# Computed formation energy and mean nearest-neighbour distance of selected crystals that contain rhenium

This table holds calculated formation energy and mean nearest-neighbour distance for 14 crystals that contain rhenium. The calculations were done in VASP at the PBEsol level. Unlike the other columns, the mean atomic mass is taken from the formula, not from the calculations.

```json
[
  {"crystal": "Re6SiGeC2 (P4/mmm)", "mean atomic mass (u)": 124.2, "formation energy (eV/atom)": 0.4915, "mean nearest-neighbour distance (Å)": 2.18},
  {"crystal": "HfNbRe2 (C2/m)", "mean atomic mass (u)": 161.0, "formation energy (eV/atom)": -0.1436, "mean nearest-neighbour distance (Å)": 2.73},
  {"crystal": "Re3Mo (P-6m2)", "mean atomic mass (u)": 163.6, "formation energy (eV/atom)": 0.1234, "mean nearest-neighbour distance (Å)": 2.73},
  {"crystal": "YRe2SiB (Cmcm)", "mean atomic mass (u)": 100.0, "formation energy (eV/atom)": -0.4517, "mean nearest-neighbour distance (Å)": 2.26},
  {"crystal": "Ru5Re3 (Pmm2)", "mean atomic mass (u)": 133.0, "formation energy (eV/atom)": -0.0444, "mean nearest-neighbour distance (Å)": 2.66},
  {"crystal": "Pd5Re3 (Pmm2)", "mean atomic mass (u)": 136.3, "formation energy (eV/atom)": 0.0084, "mean nearest-neighbour distance (Å)": 2.69},
  {"crystal": "TaReMoP3 (Amm2)", "mean atomic mass (u)": 92.7, "formation energy (eV/atom)": -0.6504, "mean nearest-neighbour distance (Å)": 2.45},
  {"crystal": "NaRePb2O6 (Fm-3m)", "mean atomic mass (u)": 72.0, "formation energy (eV/atom)": -1.4318, "mean nearest-neighbour distance (Å)": 2.11},
  {"crystal": "NbReSi (P-62m)", "mean atomic mass (u)": 102.4, "formation energy (eV/atom)": -0.5565, "mean nearest-neighbour distance (Å)": 2.52},
  {"crystal": "Ta3Re7 (P3m1)", "mean atomic mass (u)": 184.6, "formation energy (eV/atom)": 0.1374, "mean nearest-neighbour distance (Å)": 2.71},
  {"crystal": "TiVRe (Imma)", "mean atomic mass (u)": 95.0, "formation energy (eV/atom)": -0.2918, "mean nearest-neighbour distance (Å)": 2.65},
  {"crystal": "LiReBiSb (I4/mmm)", "mean atomic mass (u)": 131.0, "formation energy (eV/atom)": 0.2835, "mean nearest-neighbour distance (Å)": 2.86},
  {"crystal": "ReMoO6 (P42_12)", "mean atomic mass (u)": 47.3, "formation energy (eV/atom)": -1.8211, "mean nearest-neighbour distance (Å)": 1.86},
  {"crystal": "Rh5Re3 (Pmm2)", "mean atomic mass (u)": 134.1, "formation energy (eV/atom)": -0.1073, "mean nearest-neighbour distance (Å)": 2.66}
]
```

In most cases, the crystals with a higher mean atomic mass are also those with a larger mean nearest-neighbour distance. Compare Re6SiGeC2 with TiVRe. The mean atomic mass of Re6SiGeC2 is higher (124.2 u against 95.0 u), while its mean nearest-neighbour distance is smaller (2.18 Å against 2.65 Å), contrary to the tendency.